### Formation energy, basal-plane phonon-limited resistivity at 300 K and mean nearest-neighbour distance of crystals that contain vanadium

The table gives calculated values of the formation energy, basal-plane phonon-limited resistivity at 300 K and mean nearest-neighbour distance for 8 crystals that contain vanadium. The calculations were done in the unnamed code with r2SCAN.

```
crystal  structure  formation energy (eV/atom)  basal-plane phonon-limited resistivity at 300 K (μΩ cm)  mean nearest-neighbour distance (Å)
V2AlC     P6_3/mmc                     -0.6198                                                    14.32                                 2.19
Ti2VSi2     P4/mbm                     -0.7494                                                    21.02                                 2.45
V3Mo2         R-3m                     -0.1233                                                    14.13                                 2.60
Ta2VMo3     P4/mmm                     -0.1496                                                     5.81                                 2.73
Ti3VC4      I4/mmm                     -0.9285                                                    33.22                                 2.13
V3Pd2       I4/mmm                     -0.2260                                                    18.07                                 2.57
V6CN2        P-31m                     -0.9390                                                    34.98                                 1.99
V2GaC          R3m                     -0.6016                                                    14.40                                 2.18
```

The highest basal-plane phonon-limited resistivity at 300 K is found for V6CN2 and the lowest for Ta2VMo3, with values of 34.98 μΩ cm and 5.81 μΩ cm. Crystals with a higher basal-plane phonon-limited resistivity at 300 K mostly have a lower formation energy, although this is a tendency and not a strict rule. V3Pd2 and V2AlC go against this tendency. V3Pd2 has the higher basal-plane phonon-limited resistivity at 300 K of the two (18.07 μΩ cm against 14.32 μΩ cm), but its formation energy (-0.2260 eV/atom) is higher than that of V2AlC (-0.6198 eV/atom).